Crystals of three elements: Young's modulus and minimum optical phonon frequency

For this report, 8 crystals of three elements were studied. Their Young's modulus and minimum optical phonon frequency, as calculated with PBEsol in GPAW, are shown in the table.

| crystal | structure | Young's modulus (GPa) | min. optical phonon at Γ (cm⁻¹) |
|---|---|---|---|
| ScTaC2 | R-3m | 440.19 | 193.3 |
| TiGeO4 | Cmmm | 312.03 | 118.7 |
| YInN2 | R-3m | 224.49 | 109.7 |
| ScTaGe4 | F222 | 222.04 | 89.4 |
| FePI | Pmn2_1 | 167.90 | 114.2 |
| InAuPd2 | P-3m1 | 88.18 | 67.3 |
| Al3Sb2As | P3m1 | 80.00 | 45.0 |
| CsCdCl3 | cubic perovskite | 43.07 | 48.9 |

Among these crystals, the minimum optical phonon frequency is highest for ScTaC2 (193.3 cm⁻¹) and lowest for Al3Sb2As (45.0 cm⁻¹). When the crystals are compared, those with a higher Young's modulus usually also show a higher minimum optical phonon frequency, though there may be exceptions. An exception is YInN2: its Young's modulus is higher than that of FePI (224.49 GPa against 167.90 GPa), yet its minimum optical phonon frequency is lower (109.7 cm⁻¹ against 114.2 cm⁻¹).